On the density of states near the Fermi level, density and mean nearest-neighbour distance of crystals of space group I4/mmm

The following table lists 10 crystals of space group I4/mmm together with their density of states near the Fermi level, density and mean nearest-neighbour distance, values that were obtained from PBE calculations carried out in VASP. Whereas the other quantities were calculated, the mean atomic mass is obtained directly from the formula of each crystal.

```json
[
  {"crystal": "Ti5C2N3", "mean atomic mass (u)": 31, "DOS within 0.2 eV of the Fermi level (states/eV per atom)": 0.4, "density (g/cm³)": 5.168, "mean nearest-neighbour distance (Å)": 2.131},
  {"crystal": "Ta4CN2", "mean atomic mass (u)": 109, "DOS within 0.2 eV of the Fermi level (states/eV per atom)": 0.4, "density (g/cm³)": 14.918, "mean nearest-neighbour distance (Å)": 2.162},
  {"crystal": "FeCo4", "mean atomic mass (u)": 58, "DOS within 0.2 eV of the Fermi level (states/eV per atom)": 1.0, "density (g/cm³)": 8.752, "mean nearest-neighbour distance (Å)": 2.463},
  {"crystal": "Ni3Pt2", "mean atomic mass (u)": 113, "DOS within 0.2 eV of the Fermi level (states/eV per atom)": 1.6, "density (g/cm³)": 14.548, "mean nearest-neighbour distance (Å)": 2.532},
  {"crystal": "YPt2Si2", "mean atomic mass (u)": 107, "DOS within 0.2 eV of the Fermi level (states/eV per atom)": 0.6, "density (g/cm³)": 10.245, "mean nearest-neighbour distance (Å)": 2.558},
  {"crystal": "Pt3W", "mean atomic mass (u)": 192, "DOS within 0.2 eV of the Fermi level (states/eV per atom)": 0.7, "density (g/cm³)": 20.595, "mean nearest-neighbour distance (Å)": 2.771},
  {"crystal": "BaMgAs", "mean atomic mass (u)": 79, "DOS within 0.2 eV of the Fermi level (states/eV per atom)": 0.6, "density (g/cm³)": 4.023, "mean nearest-neighbour distance (Å)": 2.817},
  {"crystal": "Ti2Ag", "mean atomic mass (u)": 68, "DOS within 0.2 eV of the Fermi level (states/eV per atom)": 0.7, "density (g/cm³)": 6.507, "mean nearest-neighbour distance (Å)": 2.841},
  {"crystal": "CuAu2Sb2", "mean atomic mass (u)": 140, "DOS within 0.2 eV of the Fermi level (states/eV per atom)": 0.5, "density (g/cm³)": 10.407, "mean nearest-neighbour distance (Å)": 2.902},
  {"crystal": "Bi4P", "mean atomic mass (u)": 173, "DOS within 0.2 eV of the Fermi level (states/eV per atom)": 0.6, "density (g/cm³)": 10.090, "mean nearest-neighbour distance (Å)": 3.208}
]
```

The 3 crystals that contain platinum have a mean density of states near the Fermi level of 1.0 states/eV per atom, while the remaining ones have a mean of 0.6 states/eV per atom. The density of states near the Fermi level offers little guidance as to the mean nearest-neighbour distance here, since the two show no clear connection across the table.